Here we give calculated volume per atom and density for 14 crystals of three elements. All values come from PBE runs in VASP.

```
crystal            volume per atom (Å³)  density (g/cm³)
ZnCr2O4 (spinel)                 10.666             5.19
HfWO5 (Pm)                       14.046             7.47
Mg5Ge3H (I4/mcm)                 17.925             3.50
CuPd2Sn (P3m1)                   17.027             9.63
CuAuSn2 (Pmma)                   21.697             9.53
InSi2N (P6_3/mmc)                15.150             5.07
CdSnO2 (R3m)                     17.183             6.36
Sc3InN4 (P2/m)                   11.923             5.32
BaAgAs (P6_3/mmc)                28.332             6.25
NbBiSe4 (Cmmm)                   28.754             5.95
Si3Ge7Sn2 (P3m1)                 24.825             4.63
ZnSnN2 (P-6m2)                   13.287             6.63
B4SbAs3 (P-43m)                  15.047             5.38
ZrCr3B2 (P6/mmm)                 11.473             6.48
```

No clear link between density and volume per atom appears in these data. The density follows from two quantities: the mean atomic mass and the volume per atom. Their ratio, in u per Å³, times 1.6605 is the density in g/cm³. For CdSnO2 and BaAgAs, the density barely differs (6.36 g/cm³, 6.25 g/cm³), while the volume per atom does (17.183 Å³, 28.332 Å³). Mean volume per atom: 13.453 Å³ for the 3 crystals that contain nitrogen, 18.816 Å³ for the others.